Calculated band gaps across crystals that contain hafnium

We computed band gaps with GLLB-SC in GPAW for 19 crystals that contain hafnium, and the table gives the results. The geometries come from an earlier relaxation with PBE+D3(BJ). The mean atomic mass column is not a result of the calculations but follows from the formula.

| crystal | structure | mean atomic mass (u) | band gap (eV) |
|---|---|---|---|
| HfSnSe4 | P-3m1 | 102 | 0.861 |
| Hf3TeSe2S3 | P31m | 102 | 0.798 |
| ZrHf3Se7S | Cm | 101 | 0.898 |
| ZrHfSe4 | P2_1/m | 98 | 0.732 |
| HfSeS | P3m1 | 97 | 1.304 |
| HfSeS | R3m | 97 | 0.707 |
| HfSeS | C2/m | 97 | 1.117 |
| HfI2F2 | Cmmm | 94 | 3.002 |
| Zr2HfSe6 | R-3 | 93 | 0.693 |
| Hf3PtS8 | P2/m | 82 | 1.558 |
| ZrHfSe2S2 | Cm | 82 | 1.212 |
| HfSnSeS3 | P3m1 | 79 | 1.238 |
| HfNCl | Pmmn | 76 | 3.796 |
| Hf3SnS8 | P2/m | 76 | 1.243 |
| ZrHfSeS3 | Pm | 74 | 1.431 |
| ZrHf2S6 | C2/m | 71 | 1.727 |
| HfSnS4 | P3m1 | 71 | 2.005 |
| HfF4 | P2/c | 51 | 10.725 |
| ZrHfF8 | P2 | 42 | 10.245 |

For most of these crystals, a higher mean atomic mass goes along with a smaller band gap. Look at HfI2F2 and Hf3SnS8 to see that the rule is not strict: HfI2F2 has a higher mean atomic mass (94 u against 76 u), but a larger band gap (3.002 eV against 1.243 eV). For the band gap, the extremes are HfF4 (10.725 eV) and Zr2HfSe6 (0.693 eV).